# Crystals of space group Imma, calculated densities

This memo covers 11 crystals of space group Imma. Their densities were calculated with GPAW using PBEsol, and the results are tabulated below. Unlike the other columns, the mean atomic mass is fixed by the formula and not calculated.

```
crystal     density (g/cm³)  mean atomic mass (u)
InAu                  12.70                155.89
ZrNbW                 10.85                122.66
InSn                   7.53                116.76
HfNiMo                11.90                111.04
BaZrPb2Se7             5.98                108.70
InCuAg                 9.39                 95.41
PtMoS4                 5.95                 69.88
YScIn2N4               6.90                 52.44
SrZrO3                 5.51                 45.37
CoSbO4                 5.61                 40.78
TiMnO3                 4.82                 30.16
```

The highest density belongs to InAu (12.70 g/cm³) and the lowest to TiMnO3 (4.82 g/cm³). Crystals whose mean atomic mass is higher mostly show a higher density as well.

Compare ZrNbW with HfNiMo: mean atomic mass 122.66 u against 111.04 u, density 10.85 g/cm³ against 11.90 g/cm³. Here the higher mean atomic mass comes with a lower density, contrary to the tendency. ZrNbW is the less dense of the two despite its heavier atoms, because they take up more room: 18.765 Å³ per atom against 15.498 Å³ for HfNiMo. Splitting the table, the 3 crystals that contain oxygen give a mean density of 5.31 g/cm³ and the others 8.90 g/cm³.